### A table of crystals of space group Imma and their net spin moment per atom and mean nearest-neighbour distance

This table covers 11 crystals of space group Imma. Its columns show the net spin moment per atom and mean nearest-neighbour distance. Each value is the result of a calculation with PBEsol, done in VASP.

<table>
<tr><th>crystal</th><th>net moment per atom (μB)</th><th>mean nearest-neighbour distance (Å)</th></tr>
<tr><td>ZrCrAgS4</td><td>0.43</td><td>2.4292</td></tr>
<tr><td>CeFeRu</td><td>0.52</td><td>2.6072</td></tr>
<tr><td>SrFePt</td><td>0.88</td><td>2.7875</td></tr>
<tr><td>SrRuO3</td><td>0.35</td><td>2.0743</td></tr>
<tr><td>CrFe2O4</td><td>0.32</td><td>1.9196</td></tr>
<tr><td>FeNi</td><td>1.61</td><td>2.4741</td></tr>
<tr><td>AlCoCu</td><td>0.29</td><td>2.4594</td></tr>
<tr><td>FeNiB2</td><td>0.18</td><td>1.9338</td></tr>
<tr><td>FePdB2</td><td>0.19</td><td>1.9908</td></tr>
<tr><td>TiNbCoRu</td><td>0.38</td><td>2.6433</td></tr>
<tr><td>FePtB2</td><td>0.17</td><td>2.0007</td></tr>
</table>

FeNi has the largest net spin moment per atom in the table, at 1.61 μB. FePtB2 has the smallest, at 0.17 μB. In most cases, the crystal with the larger mean nearest-neighbour distance also has the larger net spin moment per atom. Not every crystal fits. FePtB2 has a larger mean nearest-neighbour distance than CrFe2O4, 2.0007 Å against 1.9196 Å. Yet its net spin moment per atom is smaller, 0.17 μB against 0.32 μB. A further case involves AlCoCu and SrRuO3. With a mean nearest-neighbour distance of 2.4594 Å, AlCoCu is ahead of SrRuO3, which has 2.0743 Å. But the net spin moment per atom of AlCoCu comes to 0.29 μB, and that of SrRuO3 to 0.35 μB. So the net spin moment per atom of AlCoCu is smaller. On average, the net spin moment per atom is 0.18 μB for the 3 crystals that contain boron, and 0.60 μB for the others.